**Density of states near the Fermi level, product of resistivity and mean free path and c-axis Drude plasma energy computed for crystals that contain lanthanum**

Values of density of states near the Fermi level, product of resistivity and mean free path and c-axis Drude plasma energy for 17 crystals that contain lanthanum follow. They were calculated with PBE in VASP. The mean atomic mass is not calculated but follows from the formula.

```json
[
  {"crystal": "LaAl4 (I4/mmm)", "DOS within 0.2 eV of the Fermi level (states/eV per atom)": 0.506, "mean atomic mass (u)": 49, "resistivity × mean free path (×10⁻¹⁶ Ω m²)": 12.84, "c-axis Drude plasma energy (eV)": 5.5},
  {"crystal": "LaMn2Si2 (I4/mmm)", "DOS within 0.2 eV of the Fermi level (states/eV per atom)": 0.619, "mean atomic mass (u)": 61, "resistivity × mean free path (×10⁻¹⁶ Ω m²)": 17.44, "c-axis Drude plasma energy (eV)": 4.2},
  {"crystal": "LaNi2Si2 (I4/mmm)", "DOS within 0.2 eV of the Fermi level (states/eV per atom)": 0.761, "mean atomic mass (u)": 62, "resistivity × mean free path (×10⁻¹⁶ Ω m²)": 11.50, "c-axis Drude plasma energy (eV)": 5.2},
  {"crystal": "LaCo2Si2 (I4/mmm)", "DOS within 0.2 eV of the Fermi level (states/eV per atom)": 0.798, "mean atomic mass (u)": 63, "resistivity × mean free path (×10⁻¹⁶ Ω m²)": 13.53, "c-axis Drude plasma energy (eV)": 5.0},
  {"crystal": "LaNi2P2 (I4/mmm)", "DOS within 0.2 eV of the Fermi level (states/eV per atom)": 0.388, "mean atomic mass (u)": 64, "resistivity × mean free path (×10⁻¹⁶ Ω m²)": 15.57, "c-axis Drude plasma energy (eV)": 4.3},
  {"crystal": "LaAl2Ga2 (P-3m1)", "DOS within 0.2 eV of the Fermi level (states/eV per atom)": 0.504, "mean atomic mass (u)": 66, "resistivity × mean free path (×10⁻¹⁶ Ω m²)": 15.91, "c-axis Drude plasma energy (eV)": 4.6},
  {"crystal": "LaNi2Ge2 (I4/mmm)", "DOS within 0.2 eV of the Fermi level (states/eV per atom)": 0.802, "mean atomic mass (u)": 80, "resistivity × mean free path (×10⁻¹⁶ Ω m²)": 11.76, "c-axis Drude plasma energy (eV)": 5.2},
  {"crystal": "LaPd2Si2 (I4/mmm)", "DOS within 0.2 eV of the Fermi level (states/eV per atom)": 0.518, "mean atomic mass (u)": 82, "resistivity × mean free path (×10⁻¹⁶ Ω m²)": 12.20, "c-axis Drude plasma energy (eV)": 6.1},
  {"crystal": "LaIrSi3 (I4mm)", "DOS within 0.2 eV of the Fermi level (states/eV per atom)": 0.331, "mean atomic mass (u)": 83, "resistivity × mean free path (×10⁻¹⁶ Ω m²)": 19.61, "c-axis Drude plasma energy (eV)": 3.8},
  {"crystal": "LaAl3Au (I4mm)", "DOS within 0.2 eV of the Fermi level (states/eV per atom)": 0.265, "mean atomic mass (u)": 83, "resistivity × mean free path (×10⁻¹⁶ Ω m²)": 22.27, "c-axis Drude plasma energy (eV)": 3.8},
  {"crystal": "LaGa2 (P6/mmm)", "DOS within 0.2 eV of the Fermi level (states/eV per atom)": 0.541, "mean atomic mass (u)": 93, "resistivity × mean free path (×10⁻¹⁶ Ω m²)": 17.49, "c-axis Drude plasma energy (eV)": 3.3},
  {"crystal": "LaPt2B2C (I4/mmm)", "DOS within 0.2 eV of the Fermi level (states/eV per atom)": 0.375, "mean atomic mass (u)": 94, "resistivity × mean free path (×10⁻¹⁶ Ω m²)": 12.94, "c-axis Drude plasma energy (eV)": 5.1},
  {"crystal": "LaRu2As2 (I4/mmm)", "DOS within 0.2 eV of the Fermi level (states/eV per atom)": 0.530, "mean atomic mass (u)": 98, "resistivity × mean free path (×10⁻¹⁶ Ω m²)": 15.01, "c-axis Drude plasma energy (eV)": 5.4},
  {"crystal": "LaNi2Sn2 (I4/mmm)", "DOS within 0.2 eV of the Fermi level (states/eV per atom)": 0.792, "mean atomic mass (u)": 99, "resistivity × mean free path (×10⁻¹⁶ Ω m²)": 12.43, "c-axis Drude plasma energy (eV)": 5.1},
  {"crystal": "LaIrGe3 (I4mm)", "DOS within 0.2 eV of the Fermi level (states/eV per atom)": 0.301, "mean atomic mass (u)": 110, "resistivity × mean free path (×10⁻¹⁶ Ω m²)": 22.30, "c-axis Drude plasma energy (eV)": 3.9},
  {"crystal": "LaSnPb2 (P4/mmm)", "DOS within 0.2 eV of the Fermi level (states/eV per atom)": 0.676, "mean atomic mass (u)": 168, "resistivity × mean free path (×10⁻¹⁶ Ω m²)": 10.85, "c-axis Drude plasma energy (eV)": 6.3},
  {"crystal": "LaIrPb3 (I4mm)", "DOS within 0.2 eV of the Fermi level (states/eV per atom)": 0.397, "mean atomic mass (u)": 191, "resistivity × mean free path (×10⁻¹⁶ Ω m²)": 32.71, "c-axis Drude plasma energy (eV)": 2.7}
]
```

- On the whole, the c-axis Drude plasma energy is lower where the product of resistivity and mean free path is larger.
- LaRu2As2 is an exception: its product of resistivity and mean free path is larger than that of LaNi2Sn2 (15.01 ×10⁻¹⁶ Ω m² against 12.43 ×10⁻¹⁶ Ω m²), yet its c-axis Drude plasma energy is higher (5.4 eV against 5.1 eV).
- Another exception: LaIrGe3 exceeds LaGa2 in product of resistivity and mean free path (22.30 ×10⁻¹⁶ Ω m² against 17.49 ×10⁻¹⁶ Ω m²), while its c-axis Drude plasma energy of 3.9 eV is higher than the 3.3 eV of LaGa2.
- For the 3 crystals that contain iridium, the c-axis Drude plasma energy averages 3.5 eV. The remaining crystals average 4.9 eV.
- The c-axis Drude plasma energy is highest for LaSnPb2 (6.3 eV) and lowest for LaIrPb3 (2.7 eV).